# The bulk modulus, formation energy and mean nearest-neighbour distance of crystals of space group P3m1 that contain carbon

The table below lists the bulk modulus, formation energy and mean nearest-neighbour distance of 15 crystals of space group P3m1 that contain carbon, which we calculate with PET-OMat-S in UPET 0.3.1. We take the mean atomic mass directly from the formula rather than from the calculations.

```json
[
  {"crystal": "PtSnPb4C4", "bulk modulus (GPa)": 79.4, "formation energy (eV/atom)": 1.1109, "mean atomic mass (u)": 119.1, "mean nearest-neighbour distance (Å)": 2.3383},
  {"crystal": "Mo3GeSnC3", "bulk modulus (GPa)": 116.4, "formation energy (eV/atom)": 0.5547, "mean atomic mass (u)": 64.4, "mean nearest-neighbour distance (Å)": 2.0928},
  {"crystal": "HfSnC2", "bulk modulus (GPa)": 136.7, "formation energy (eV/atom)": 0.1830, "mean atomic mass (u)": 80.3, "mean nearest-neighbour distance (Å)": 2.1862},
  {"crystal": "VAlC2", "bulk modulus (GPa)": 171.1, "formation energy (eV/atom)": 0.1443, "mean atomic mass (u)": 25.5, "mean nearest-neighbour distance (Å)": 1.9747},
  {"crystal": "NbWSi2C4", "bulk modulus (GPa)": 202.0, "formation energy (eV/atom)": 0.1282, "mean atomic mass (u)": 47.6, "mean nearest-neighbour distance (Å)": 1.9485},
  {"crystal": "MoSi3C4", "bulk modulus (GPa)": 204.9, "formation energy (eV/atom)": 0.0158, "mean atomic mass (u)": 28.5, "mean nearest-neighbour distance (Å)": 1.9085},
  {"crystal": "TaSi4C5", "bulk modulus (GPa)": 199.6, "formation energy (eV/atom)": -0.1064, "mean atomic mass (u)": 35.3, "mean nearest-neighbour distance (Å)": 1.9225},
  {"crystal": "Hf4PtSnC4", "bulk modulus (GPa)": 126.2, "formation energy (eV/atom)": -0.2259, "mean atomic mass (u)": 107.6, "mean nearest-neighbour distance (Å)": 2.2062},
  {"crystal": "TaNbCr2C2", "bulk modulus (GPa)": 226.0, "formation energy (eV/atom)": -0.2463, "mean atomic mass (u)": 67.0, "mean nearest-neighbour distance (Å)": 2.0547},
  {"crystal": "TiVC", "bulk modulus (GPa)": 173.9, "formation energy (eV/atom)": -0.5687, "mean atomic mass (u)": 36.9, "mean nearest-neighbour distance (Å)": 2.0604},
  {"crystal": "Sc2CS", "bulk modulus (GPa)": 79.8, "formation energy (eV/atom)": -0.8969, "mean atomic mass (u)": 33.5, "mean nearest-neighbour distance (Å)": 2.2145},
  {"crystal": "HfNb2CN2", "bulk modulus (GPa)": 265.9, "formation energy (eV/atom)": -1.0493, "mean atomic mass (u)": 67.4, "mean nearest-neighbour distance (Å)": 2.2396},
  {"crystal": "ZrNb5CN5", "bulk modulus (GPa)": 297.1, "formation energy (eV/atom)": -1.0564, "mean atomic mass (u)": 53.2, "mean nearest-neighbour distance (Å)": 2.2227},
  {"crystal": "Hf2CrCN2", "bulk modulus (GPa)": 224.9, "formation energy (eV/atom)": -1.1451, "mean atomic mass (u)": 74.8, "mean nearest-neighbour distance (Å)": 2.1727},
  {"crystal": "ZrHfCN", "bulk modulus (GPa)": 228.9, "formation energy (eV/atom)": -1.2714, "mean atomic mass (u)": 73.9, "mean nearest-neighbour distance (Å)": 2.3009}
]
```

The bulk modulus and the formation energy largely run against each other: a higher bulk modulus usually comes with a lower formation energy. NbWSi2C4 and Sc2CS go against this tendency: NbWSi2C4 has the higher bulk modulus (202.0 GPa against 79.8 GPa), yet its formation energy is higher (0.1282 eV/atom against -0.8969 eV/atom). The bulk modulus ranges from 79.4 GPa for PtSnPb4C4 to 297.1 GPa for ZrNb5CN5. A close match in bulk modulus, 79.4 GPa for PtSnPb4C4 and 79.8 GPa for Sc2CS, comes here with a clear gap in formation energy, 1.1109 eV/atom against -0.8969 eV/atom.